I used VASP 6.6.1 with r2SCAN to calculate the minimum direct gap, mean nearest-neighbour distance and density of 13 crystals of space group P-6m2. The table collects the results.

| crystal | minimum direct gap (eV) | mean nearest-neighbour distance (Å) | density (g/cm³) |
|---|---|---|---|
| ZrSiO4 | 5.40 | 1.70 | 2.175 |
| LiO | 2.83 | 1.79 | 2.347 |
| Al2GaInN4 | 2.15 | 1.99 | 5.273 |
| Y2GaInO6 | 3.15 | 2.06 | 5.718 |
| LaAlO3 | 2.59 | 2.09 | 4.309 |
| Sc3GaN4 | 1.76 | 2.11 | 4.192 |
| KCa4AsO3 | 1.93 | 2.38 | 2.480 |
| RbCa4AsO3 | 2.07 | 2.39 | 2.779 |
| CsCa4AsO3 | 2.22 | 2.40 | 3.037 |
| YHSe | 2.35 | 2.46 | 5.609 |
| La2BeSb2S | 0.76 | 2.71 | 4.470 |
| La2Se2S | 1.86 | 2.92 | 4.450 |
| KSr2AsCl2 | 0.88 | 3.13 | 3.132 |

Where the minimum direct gap is larger, the mean nearest-neighbour distance tends to be smaller. The tendency does not hold for YHSe and Sc3GaN4. The minimum direct gap of YHSe is larger (2.35 eV against 1.76 eV), but its mean nearest-neighbour distance (2.46 Å) is larger than that of Sc3GaN4 (2.11 Å).

The tendency likewise fails for LaAlO3 and Al2GaInN4. With 2.59 eV, LaAlO3 has the larger minimum direct gap of the two (Al2GaInN4: 2.15 eV), and still its mean nearest-neighbour distance of 2.09 Å is larger than the 1.99 Å of Al2GaInN4. The minimum direct gap grows steadily as the changing element moves down its group (KCa4AsO3 1.93 eV, RbCa4AsO3 2.07 eV, CsCa4AsO3 2.22 eV).